**A comparison of maximum atomic spin moment, formation energy and Fermi velocity across crystals of three elements**

Using optB86b-vdW in VASP, I worked out the maximum atomic spin moment, formation energy and Fermi velocity for 10 crystals of three elements, and these calculated values make up the table below.

| crystal | structure | max. spin moment of an atom (μB) | formation energy (eV/atom) | mean Fermi velocity (×10⁵ m/s) |
|---|---|---|---|---|
| MnNi2Si | Heusler | 3.213 | −0.3417 | 3.85 |
| TaCrC2 | P4/mmm | 2.067 | −0.2264 | 3.16 |
| FeCo2Pd | P2/m | 2.717 | 0.0717 | 2.98 |
| FeCo2Pt | P2/m | 2.677 | −0.0331 | 2.90 |
| Nb2CoRu | P4/mmm | 1.208 | −0.0891 | 2.78 |
| Ta2CoRu | P4/mmm | 0.846 | −0.1972 | 2.77 |
| MgMnBi | half-Heusler | 3.458 | 0.2063 | 2.42 |
| Cr2GaCo | Heusler | 2.078 | 0.1916 | 1.83 |
| Cr2TlCo | Heusler | 2.788 | 0.7461 | 1.81 |
| Co2NiSn | P4/mmm | 1.007 | 0.0084 | 1.49 |

The Fermi velocity ranges from 1.49 ×10⁵ m/s for Co2NiSn up to 3.85 ×10⁵ m/s for MnNi2Si. On the whole, crystals with a higher formation energy have a lower Fermi velocity, although the pattern is not perfect.

One exception concerns FeCo2Pd and Ta2CoRu. The formation energy is higher for FeCo2Pd (0.0717 eV/atom) than for Ta2CoRu (−0.1972 eV/atom), while the Fermi velocity of FeCo2Pd, at 2.98 ×10⁵ m/s, is higher than that of Ta2CoRu, at 2.77 ×10⁵ m/s. A further exception is found with MgMnBi and Co2NiSn. Here MgMnBi has the higher formation energy (0.2063 eV/atom against 0.0084 eV/atom), yet its Fermi velocity is higher than that of Co2NiSn (2.42 ×10⁵ m/s against 1.49 ×10⁵ m/s).